# Calculated volume per atom, formation energy and density of crystals of space group R-3m

The table below lists the volume per atom, formation energy and density of 8 crystals of space group R-3m, calculated at the MACE-MPA-0 level with MACE 0.3.16. Mean atomic mass is included for reference. It is set by the formula and is not a calculated quantity.

```
crystal	volume per atom (Å³)	mean atomic mass (u)	formation energy (eV/atom)	density (g/cm³)
CoMoSi4	14.0	45	-0.2482	5.265
TiCo	13.4	53	-0.0802	6.604
Zr2Hf2TiO10	10.8	50	-3.4247	7.656
Fe3Pd2	13.8	76	0.0496	9.170
Al2Au3Pd3	16.8	121	-0.4528	11.911
Li2ScTaIr4	14.7	126	-0.5745	14.223
LuYAu6	20.2	181	-0.6660	14.855
RuRe	14.5	144	0.0513	16.415
```

There is a general tendency for the mean atomic mass to be higher where the volume per atom is larger. This does not hold for every pair. CoMoSi4 has the larger volume per atom (14.0 Å³ against 13.4 Å³ for TiCo), yet its mean atomic mass is lower: 45 u against 53 u. Another exception concerns Al2Au3Pd3 and RuRe. Although Al2Au3Pd3 has the larger volume per atom of the two, 16.8 Å³ as opposed to 14.5 Å³, its mean atomic mass of 121 u is lower than the 144 u found for RuRe. At the top of the range for volume per atom is LuYAu6, with 20.2 Å³. At the bottom is Zr2Hf2TiO10, with 10.8 Å³.